**Calculated surface energy, work function and mean nearest-neighbour distance of films that contain germanium**

Listed below are the surface energy, work function and mean nearest-neighbour distance of 7 films that contain germanium, as calculated using PBE and the VASP 6.6.1 code.

| crystal | crystal structure | film | surface energy (J/m²) | work function (eV) | mean nearest-neighbour distance (Å) |
|---|---|---|---|---|---|
| TiSiGe(001) | C2/c | 8.7 Å | 1.66 | 3.81 | 2.53 |
| TiMoGe2(010) | P-6m2 | 7.6 Å | 1.59 | 3.99 | 2.58 |
| Ni2SiGe(010) | P2_1/m | 5.1 Å | 1.53 | 4.51 | 2.28 |
| Mn2SiGe(100) | P2_1 | 13.9 Å | 1.46 | 4.30 | 2.36 |
| NiPdSiGe(010) | Pmn2_1 | 17.1 Å | 1.26 | 4.71 | 2.39 |
| CoGe(001) | P2_13 | 4.6 Å | 1.23 | 4.52 | 2.35 |
| NiGe(010) | Pnma | 3.5 Å | 1.16 | 4.85 | 2.39 |

The highest surface energy in the table is that of TiSiGe(001), at 1.66 J/m², whereas NiGe(010), at 1.16 J/m², has the lowest. Crystals with a larger work function tend to have a lower surface energy. One departure from the trend involves Ni2SiGe(010) and Mn2SiGe(100): Ni2SiGe(010) has the larger work function of the two (4.51 eV versus 4.30 eV) but the higher surface energy (1.53 J/m² versus 1.46 J/m²).